# Data set: films with (100) faces that contain tellurium and their mean nearest-neighbour distance, minimum direct gap, electron affinity and ionisation energy

Below are 7 films with (100) faces that contain tellurium. Their mean nearest-neighbour distance, minimum direct gap, electron affinity and ionisation energy were computed at the PBEsol level with the unnamed plane-wave code.

```
crystal          crystal structure    film  mean nearest-neighbour distance (Å)  minimum direct gap (eV)  electron affinity (eV)  ionisation energy (eV)
ZnCd2Te3(100)                 Imm2   4.5 Å                                2.627                     2.09                   3.275                   5.364
MgAg2GeTe4(100)              I-42m   9.5 Å                                2.622                     0.55                   4.798                   5.199
Zn5TeSe2S2(100)               Imm2   6.0 Å                                2.360                     1.49                   3.755                   5.176
Al2CuAgTe4(100)              I-42m  15.2 Å                                2.563                     0.53                   4.547                   5.045
La2SbTe3(100)               P4/nmm   8.8 Å                                3.088                     0.31                   4.284                   4.562
Sr5TeSe4(100)                 I4/m  14.9 Å                                3.037                     2.01                   2.552                   4.406
GeSn4Te5(100)                   I4   9.8 Å                                2.895                     0.56                   3.832                   4.364
```

Look at the column for the minimum direct gap. Its largest entry, 2.09 eV, is that of ZnCd2Te3(100). Its smallest entry, 0.31 eV, is that of La2SbTe3(100). There is a general trend between the electron affinity and the minimum direct gap. It is not strict, but a larger electron affinity mostly means a smaller minimum direct gap. An example against the trend is MgAg2GeTe4(100) compared with La2SbTe3(100). With 4.798 eV against 4.284 eV, MgAg2GeTe4(100) has the larger electron affinity. Its minimum direct gap, however, is larger: 0.55 eV against 0.31 eV.